We calculated the densities of states near the Fermi level of 18 crystals of space group P3m1 with PBE, using ABINIT 10.8.3, and collected the results in the table below. All calculations start from structures relaxed with PBEsol. The mean atomic mass column is derived from the formula alone and is not part of the computed results.

```json
[
  {"crystal": "AlGaBi2", "mean atomic mass (u)": 129, "DOS within 0.2 eV of the Fermi level (states/eV per atom)": 0.035},
  {"crystal": "Co2Pt2SiGe", "mean atomic mass (u)": 101, "DOS within 0.2 eV of the Fermi level (states/eV per atom)": 0.660},
  {"crystal": "Cd2SbCl", "mean atomic mass (u)": 96, "DOS within 0.2 eV of the Fermi level (states/eV per atom)": 0.227},
  {"crystal": "HfMoC", "mean atomic mass (u)": 95, "DOS within 0.2 eV of the Fermi level (states/eV per atom)": 0.650},
  {"crystal": "Ge7Pb", "mean atomic mass (u)": 89, "DOS within 0.2 eV of the Fermi level (states/eV per atom)": 0.121},
  {"crystal": "GeSn2C", "mean atomic mass (u)": 81, "DOS within 0.2 eV of the Fermi level (states/eV per atom)": 0.209},
  {"crystal": "SiSn", "mean atomic mass (u)": 73, "DOS within 0.2 eV of the Fermi level (states/eV per atom)": 0.171},
  {"crystal": "Si3Ge4Pb", "mean atomic mass (u)": 73, "DOS within 0.2 eV of the Fermi level (states/eV per atom)": 0.102},
  {"crystal": "ZrNbN", "mean atomic mass (u)": 66, "DOS within 0.2 eV of the Fermi level (states/eV per atom)": 0.329},
  {"crystal": "Co2IN", "mean atomic mass (u)": 65, "DOS within 0.2 eV of the Fermi level (states/eV per atom)": 1.070},
  {"crystal": "TiMoSeS", "mean atomic mass (u)": 64, "DOS within 0.2 eV of the Fermi level (states/eV per atom)": 0.700},
  {"crystal": "TiTaCN", "mean atomic mass (u)": 64, "DOS within 0.2 eV of the Fermi level (states/eV per atom)": 0.735},
  {"crystal": "Si2GeSn", "mean atomic mass (u)": 62, "DOS within 0.2 eV of the Fermi level (states/eV per atom)": 0.105},
  {"crystal": "InBAsP", "mean atomic mass (u)": 58, "DOS within 0.2 eV of the Fermi level (states/eV per atom)": 0.066},
  {"crystal": "AlGaAsP3", "mean atomic mass (u)": 44, "DOS within 0.2 eV of the Fermi level (states/eV per atom)": 0.168},
  {"crystal": "NbSiC2", "mean atomic mass (u)": 36, "DOS within 0.2 eV of the Fermi level (states/eV per atom)": 0.596},
  {"crystal": "VGaC2", "mean atomic mass (u)": 36, "DOS within 0.2 eV of the Fermi level (states/eV per atom)": 0.278},
  {"crystal": "VSiC2", "mean atomic mass (u)": 26, "DOS within 0.2 eV of the Fermi level (states/eV per atom)": 0.560}
]
```

The highest density of states near the Fermi level in the table belongs to Co2IN (1.070 states/eV per atom), and the lowest to AlGaBi2 (0.035 states/eV per atom). We see no clear link between the mean atomic mass and the density of states near the Fermi level for these crystals.